This table lists the degree of spin polarisation near the Fermi level and net spin moment per atom of 9 crystals of four elements. All values were calculated with r2SCAN in the unnamed plane-wave code. The crystal structures were relaxed beforehand with a different method, PBEsol.

| crystal | degree of spin polarisation (%) | net moment per atom (μB) |
|---|---|---|
| Mn3Au2PtSb3 (P3m1) | 91.35 | 1.6 |
| Mn2GaCo4Ge (R-3m) | 58.51 | 1.2 |
| Mn3Cu2PtSb3 (P3m1) | 14.32 | 1.5 |
| MnFeCo4Ni2 (P3m1) | 53.05 | 1.8 |
| MnRhB2P2 (Pm) | 9.70 | 0.4 |
| FeCo2NiB2 (Cm) | 66.81 | 0.9 |
| Mn2CoRhGe2 (P-6m2) | 19.52 | 1.3 |
| Cd2Co3Ni3N2 (P4mm) | 27.68 | 0.4 |
| CdCoPb2O4 (P4/mmm) | 75.70 | 0.2 |

The highest degree of spin polarisation near the Fermi level here is that of Mn3Au2PtSb3, 91.35 %, and the lowest is that of MnRhB2P2, 9.70 %. The degree of spin polarisation near the Fermi level and the net spin moment per atom do not follow each other in any clear way here.